## Calculated lattice parameter a and elastic constant C12 of crystals with the zinc-blende structure

The table below lists the lattice parameter a and elastic constant C12 of 15 crystals with the zinc-blende structure, as calculated with PBE in CP2K.

<table>
<tr><th>crystal</th><th>a (Å)</th><th>C12 (GPa)</th></tr>
<tr><td>TaC</td><td>4.8147</td><td>175.45</td></tr>
<tr><td>NbC</td><td>4.8360</td><td>169.21</td></tr>
<tr><td>HfC</td><td>5.0268</td><td>151.03</td></tr>
<tr><td>AlN</td><td>4.3962</td><td>145.17</td></tr>
<tr><td>ZnO</td><td>4.6309</td><td>114.29</td></tr>
<tr><td>InN</td><td>5.0739</td><td>101.54</td></tr>
<tr><td>GeC</td><td>4.6175</td><td>98.33</td></tr>
<tr><td>TaGe</td><td>5.8533</td><td>84.75</td></tr>
<tr><td>InP</td><td>5.9742</td><td>45.55</td></tr>
<tr><td>HgS</td><td>6.0042</td><td>45.38</td></tr>
<tr><td>CuCl</td><td>5.4621</td><td>45.32</td></tr>
<tr><td>SiGe</td><td>5.6128</td><td>45.19</td></tr>
<tr><td>InAs</td><td>6.2023</td><td>37.50</td></tr>
<tr><td>CuI</td><td>6.1368</td><td>33.15</td></tr>
<tr><td>PbTe</td><td>7.3479</td><td>23.96</td></tr>
</table>

The largest lattice parameter a in the table belongs to PbTe (7.3479 Å). The smallest belongs to AlN (4.3962 Å). A tendency is apparent: where the elastic constant C12 is higher, the lattice parameter a is usually smaller. The tendency is not followed by HfC and GeC. Here HfC has the higher elastic constant C12, 151.03 GPa compared with 98.33 GPa, while its lattice parameter a of 5.0268 Å is larger than the value of 4.6175 Å for GeC. Another case of this kind is found in TaC and AlN. The elastic constant C12 of TaC, 175.45 GPa, is higher than that of AlN, 145.17 GPa. Nevertheless, the lattice parameter a of TaC (4.8147 Å) is larger than that of AlN (4.3962 Å). Where only one element changes, moving down a group of the periodic table, the lattice parameter a rises at each step: InN 5.0739 Å, InP 5.9742 Å, InAs 6.2023 Å. For the 4 crystals in the table that contain carbon, the mean lattice parameter a amounts to 4.8238 Å. The remaining crystals average 5.6995 Å.